Calculated minimum direct gap, density, effective hole mass and volume per atom for a set of crystals that contain oxygen

The minimum direct gap, density, effective hole mass and volume per atom shown below for 8 crystals that contain oxygen were calculated with MS2, with every run done in VASP 6.6.1.

| crystal | minimum direct gap (eV) | density (g/cm³) | hole mass (mₑ) | volume per atom (Å³) |
|---|---|---|---|---|
| SiGe3O8 (Immm) | 2.5 | 5.686 | 1.29 | 9.101 |
| SiGe2SnO8 (C2/m) | 2.2 | 6.015 | 1.40 | 9.663 |
| CeO2 (fluorite) | 2.2 | 7.203 | 1.40 | 13.227 |
| Li2MoGeO6 (R-3) | 2.7 | 4.856 | 1.93 | 9.523 |
| K3NaW2O6 (P-3) | 2.2 | 4.079 | 3.12 | 20.491 |
| Ba2TiSnO6 (P4/mmm) | 2.4 | 6.656 | 1.44 | 13.403 |
| Ta2MoO8 (Cmm2) | 1.8 | 6.388 | 2.38 | 13.843 |
| LaScO3 (P-6m2) | 2.2 | 4.143 | 1.54 | 18.587 |

The effective hole mass ranges from 1.29 mₑ for SiGe3O8 to 3.12 mₑ for K3NaW2O6. Sorting the table by volume per atom shows the effective hole mass mostly increasing along with it. The trend has exceptions. CeO2 has a larger volume per atom than Li2MoGeO6 (13.227 Å³ against 9.523 Å³), yet its effective hole mass, 1.40 mₑ, is smaller than that of Li2MoGeO6, 1.93 mₑ.

Some of the crystals considered here exist only on paper, and calculations like these do not show which of them can be made.